Here the lattice parameter a, density, c-axis Drude plasma energy and c-axis product of resistivity and mean free path of 6 crystals of space group P4mm that contain platinum are shown. Each value was calculated in GPAW 26.7.0, with PBEsol as the method.

```
crystal,a (Å),density (g/cm³),c-axis Drude plasma energy (eV),c-axis product of resistivity and mean free path (×10⁻¹⁶ Ω m²)
PtRhRu2,2.684,15.0,6.873,6.69
PtRhIr2,2.713,20.0,6.757,6.73
Cu2AgPt,2.792,13.1,6.505,11.03
Cu2PtRh,2.696,13.6,4.500,11.28
PtRhMo2,2.718,13.7,4.239,17.69
TiCoCuPt,3.102,11.6,1.493,63.92
```

The lattice parameter a ranges from 2.684 Å for PtRhRu2 to 3.102 Å for TiCoCuPt. A larger c-axis product of resistivity and mean free path mostly goes with a larger lattice parameter a in this table, but not in every case. The trend does not hold everywhere. Compared with PtRhIr2, Cu2PtRh has a larger c-axis product of resistivity and mean free path (11.28 ×10⁻¹⁶ Ω m² against 6.73 ×10⁻¹⁶ Ω m²), but its lattice parameter a is smaller (2.696 Å against 2.713 Å). For the 3 crystals that contain copper, the lattice parameter a averages 2.863 Å. The remaining crystals average 2.705 Å.